Crystals of space group Fd-3m: minimum direct gap and lattice parameter a

Below are the minimum direct gap and lattice parameter a of 8 crystals of space group Fd-3m. They come from PBEsol calculations in GPAW.

```
crystal,minimum direct gap (eV),a (Å)
Pb2Bi2O7,1.913,10.877
Sn2Bi2O7,2.876,10.612
La2Ti2O7,2.883,10.380
Ge2Bi2O7,2.845,10.175
Y2Ti2O7,2.847,10.047
Si2Bi2O7,3.327,9.889
Sc2Si2O7,3.894,9.303
Al2Si2O7,4.098,9.046
```

In most cases, a larger minimum direct gap goes with a smaller lattice parameter a. Compare Sn2Bi2O7 with Ge2Bi2O7. The minimum direct gap of Sn2Bi2O7 is larger, at 2.876 eV against 2.845 eV. But its lattice parameter a is larger, at 10.612 Å against 10.175 Å. La2Ti2O7 and Y2Ti2O7 also break the trend. La2Ti2O7 has the larger minimum direct gap (2.883 eV vs. 2.847 eV), yet its lattice parameter a is larger than that of Y2Ti2O7 (10.380 Å vs. 10.047 Å). The mean minimum direct gap is 3.773 eV among the 3 crystals that contain silicon and 2.673 eV among the remaining ones.